Calculated values of formation energy, mean nearest-neighbour distance and density are reported here for 16 crystals that contain phosphorus. They were obtained with VASP 6.6.1 at the PW91 level. Unlike the other columns, the mean atomic mass is obtained from the formula alone and not from the calculations.

```
crystal      structure  formation energy (eV/atom)  mean nearest-neighbour distance (Å)  mean atomic mass (u)  density (g/cm³)
V6PN2             P312                     -0.6914                                2.038                    41             5.63
AlGa2P2N          Imm2                     -0.4537                                2.182                    40             3.92
Ni2P             P-62m                     -0.4866                                2.262                    49             7.29
NiP               Cmcm                     -0.2007                                2.293                    45             6.00
Ni6AsP2            P-6                     -0.4176                                2.301                    54             7.69
Ni6As2P            P-6                     -0.3136                                2.303                    59             8.01
Al2AsP              Cm                     -0.5974                                2.408                    40             3.00
Al2AsP             R3m                     -0.5937                                2.409                    40             3.00
AlGa3SbP3         Pmm2                     -0.3765                                2.423                    56             4.10
Ga2InAsP2         P3m1                     -0.3209                                2.446                    65             4.58
AlGa3SbAs2P         Pm                     -0.3369                                2.468                    67             4.59
LaRu2P2         I4/mmm                     -1.0436                                2.523                    81             7.48
ScVSbP          P6_3mc                     -0.8138                                2.525                    62             5.50
In2AsP              Cm                     -0.2440                                2.606                    84             4.98
GaInP2          P4/mmm                      0.2028                                2.627                    62             4.92
Na2Re2AsP         P4mm                     -0.1565                                2.649                    87             7.63
```

In most cases, a crystal whose mean atomic mass is higher also has a mean nearest-neighbour distance that is larger. A comparison of Ni2P and Al2AsP (Cm) runs against this tendency. Ni2P has the higher mean atomic mass of the two (49 u against 40 u), while its mean nearest-neighbour distance (2.262 Å) is smaller than that of Al2AsP (Cm) (2.408 Å). The values of mean nearest-neighbour distance span the interval between 2.038 Å, for V6PN2, and 2.649 Å, for Na2Re2AsP.